### Crystals of 5 elements: mean nearest-neighbour distance and effective electron mass

VASP was used to calculate mean nearest-neighbour distance and effective electron mass at the HSE06 level for 11 crystals of 5 elements, and the table reports the values obtained.

\begin{tabular}{lrr}
\hline
crystal & mean nearest-neighbour distance (Å) & electron mass (mₑ) \\
\hline
Na2ZnSnSe3S (Cm) & 2.56 & 0.2 \\
Al2GaCd3As3Se3 (Cm) & 2.49 & 0.1 \\
Zn4AlGaAg2Se8 (Amm2) & 2.45 & 0.1 \\
GaAgHg2Se2S2 (Fmm2) & 2.44 & 0.1 \\
Cu2HgSnSeS3 (Cm) & 2.39 & 0.1 \\
Ag2HgSiTe3O (Cm) & 2.29 & 0.2 \\
BaScNbSnO6 (R3m) & 2.10 & 0.9 \\
AlIn2Si3C3N3 (P31m) & 1.88 & 0.3 \\
Na2InH4IO4 (P4/nmm) & 1.45 & 0.4 \\
Na2InH4ClO4 (P4/nmm) & 1.41 & 0.5 \\
Na2InH4O4F (P4/nmm) & 1.36 & 0.5 \\
\hline
\end{tabular}

A larger mean nearest-neighbour distance is mostly accompanied by a smaller effective electron mass. Na2ZnSnSe3S and GaAgHg2Se2S2 deviate from this tendency. Na2ZnSnSe3S has the larger mean nearest-neighbour distance of the two (2.56 Å against 2.44 Å), yet its effective electron mass is larger than that of GaAgHg2Se2S2 (0.2 mₑ against 0.1 mₑ). The largest value of mean nearest-neighbour distance is found for Na2ZnSnSe3S, the smallest for Na2InH4O4F. The two values are 2.56 Å and 1.36 Å.